Calculated shear modulus, volume per atom and elastic constant C44 of crystals of two elements

Using UPET with PET-OMAD-S, shear modulus, volume per atom and elastic constant C44 were computed for 7 crystals of two elements, and these values make up the table below.

| crystal | shear modulus (GPa) | volume per atom (Å³) | C44 (GPa) |
|---|---|---|---|
| BaCl2 (fluorite) | 9 | 31.7 | 6.8 |
| BaAl2 (P4/nmm) | 22 | 28.0 | 21.7 |
| Al3Ag (I4/mmm) | 26 | 16.4 | 22.2 |
| W2Mo (I4/mmm) | 112 | 15.6 | 108.5 |
| NbP (WC type) | 101 | 15.5 | 170.4 |
| Cu3Pt (Cu3Au type) | 60 | 12.3 | 91.4 |
| ZrBe12 (I4/mmm) | 117 | 9.0 | 108.2 |

Reading down the column, NbP has the highest elastic constant C44, 170.4 GPa, and BaCl2 the lowest, 6.8 GPa. If the rows are compared pairwise, the one with the higher elastic constant C44 usually also has the higher shear modulus. NbP runs against this trend. Its elastic constant C44 is higher than that of ZrBe12 (170.4 GPa against 108.2 GPa), yet its shear modulus is lower (101 GPa against 117 GPa).